The table covers 11 crystals that contain nickel. Its columns give the formation energy, mean nearest-neighbour distance and maximum atomic spin moment, as calculated with PBE in VASP.

| crystal | formation energy (eV/atom) | mean nearest-neighbour distance (Å) | max. spin moment of an atom (μB) |
|---|---|---|---|
| Mn2InNi4Sb (R-3m) | −0.13 | 2.593 | 3.606 |
| MnFeNi2 (I4/mmm) | 0.00 | 2.529 | 3.234 |
| MnFeNiCu (Pmmm) | 0.09 | 2.541 | 3.101 |
| Sr3Fe2NiO6 (P4/mmm) | −1.88 | 2.117 | 3.007 |
| MnFe2Ni7Ru2 (Pmmm) | 0.02 | 2.515 | 2.765 |
| Fe2Co3Ni3 (Pmmm) | −0.05 | 2.486 | 2.722 |
| RbNiP3O9 (R3) | −2.03 | 1.666 | 1.660 |
| CoNiCuSn (P2_1/m) | 0.00 | 2.570 | 1.211 |
| NiAg (P4/mmm) | 0.28 | 2.711 | 0.301 |
| Co2Ni2SiGe (P3m1) | −0.31 | 2.346 | 0.250 |
| CoNiSeS (P-6m2) | −0.21 | 2.390 | 0.218 |

Among these crystals, the mean nearest-neighbour distance is largest for NiAg and smallest for RbNiP3O9. The values are 2.711 Å and 1.666 Å. The table shows a tendency. The larger the mean nearest-neighbour distance, the higher the formation energy, in most cases. Mn2InNi4Sb and MnFe2Ni7Ru2 are an exception. Mn2InNi4Sb has the larger mean nearest-neighbour distance (2.593 Å against 2.515 Å). Yet its formation energy is lower, at −0.13 eV/atom against 0.02 eV/atom.